For 13 crystals that contain lanthanum, the table gives the band gap and effective hole mass. The values come from calculations with PBE, carried out in SIESTA 5.4.2. The calculations start from structures relaxed with another method, PBEsol. The formula alone fixes the mean atomic mass listed in the table.

| crystal | structure | mean atomic mass (u) | band gap (eV) | hole mass (mₑ) |
|---|---|---|---|---|
| La2ZrPbO6 | P2_1/c | 67 | 1.117 | 1.68 |
| KLaHf2O6 | I-42m | 63 | 4.074 | 1.26 |
| La4Hf3O12 | R-3 | 68 | 4.254 | 1.12 |
| LaAlO3 | Imma | 43 | 3.807 | 1.54 |
| LaYBe2O5 | Cc | 36 | 4.494 | 1.60 |
| LiLa4AuO8 | Cmmm | 63 | 1.687 | 4.63 |
| LaAl2BiO6 | R32 | 50 | 2.678 | 1.76 |
| LaSc2InO6 | R32 | 44 | 2.312 | 0.81 |
| La2ZrPbO6 | R32 | 67 | 1.773 | 2.01 |
| LaScCdO4 | I4mm | 51 | 0.996 | 1.15 |
| LaTaSiGeO8 | I-4m2 | 46 | 3.080 | 1.24 |
| LaYTa2O8 | P2 | 60 | 3.912 | 2.09 |
| LaYNb2O8 | P2 | 45 | 3.322 | 1.91 |

Among these crystals, LiLa4AuO8 reaches the largest effective hole mass. The crystal with the smallest effective hole mass is LaSc2InO6. Sorting the crystals by mean atomic mass leaves their effective hole masses without a recognizable pattern.